Listed here are 15 crystals that contain yttrium together with their band gaps, which were obtained from RPBE calculations in VASP. Prior to computing the properties, each structure was relaxed with PBE. As for the mean atomic mass, it is fixed by the formula and does not depend on the calculations.

| crystal | band gap (eV) | mean atomic mass (u) |
|---|---|---|
| YSc3BN5 (R3m) | 0.00 | 30.5 |
| Y2Si2O7 (P2_1/m) | 5.43 | 31.5 |
| Y2Si2O7 (P2_1/c) | 5.21 | 31.5 |
| YTiO3 (Pnma) | 0.00 | 37.0 |
| YNiO3 (Pnma) | 0.00 | 39.1 |
| LaYNb2O8 (I-4) | 4.06 | 45.1 |
| Ba2YTi3O8 (P4/mmm) | 0.00 | 45.4 |
| YScInN3 (I4mm) | 0.73 | 48.5 |
| YScInN3 (Cmcm) | 0.99 | 48.5 |
| YScInN3 (Cmmm) | 0.49 | 48.5 |
| YNbSi4 (Amm2) | 0.00 | 49.0 |
| YAlIn2N4 (Cm) | 0.74 | 50.2 |
| YScTa2O8 (C2) | 3.83 | 52.0 |
| Y3Ag2 (P4/mbm) | 0.00 | 96.5 |
| YGa2Pt2 (I4/mmm) | 0.00 | 123.7 |

Despite nearly equal mean atomic mass (45.1 u for LaYNb2O8, 45.4 u for Ba2YTi3O8), these two crystals differ clearly in band gap (4.06 eV and 0.00 eV). Comparing the mean atomic mass with the band gap across the table reveals no systematic trend.